This table gathers lattice parameter a, density and band gap for 7 crystals of space group I4/m. All of them came from PBE calculations run in ABINIT 10.8.3. The volumes from PBE are usually a little larger than measured, so the densities here were likely slightly too low.

```
crystal    a (Å)  density (g/cm³)  band gap (eV)
Sr2TiSnO6   5.64             5.64           2.87
Sr2HfSnO6   5.76             6.86           3.88
Sr2ZrSnO6   5.78             5.74           3.78
Sr2ZrHfO6   5.79             6.40           3.85
W4Mo        7.11            17.17           0.00
TiW4        7.12            16.20           0.00
AgW4        7.17            17.01           0.00
```

Crystals with a larger band gap mostly had a smaller lattice parameter a. The tendency did not hold for Sr2ZrHfO6 and Sr2TiSnO6. Although Sr2ZrHfO6 had the larger band gap, 3.85 eV against 2.87 eV, its lattice parameter a was larger (5.79 Å against 5.64 Å). Averaged over the 4 crystals that contain oxygen, the band gap came to 3.59 eV. For the others it was 0.00 eV. Along the series Sr2TiSnO6 2.87 eV, Sr2ZrSnO6 3.78 eV, Sr2HfSnO6 3.88 eV, in which one element moved down a group of the periodic table, the band gap rose at every step.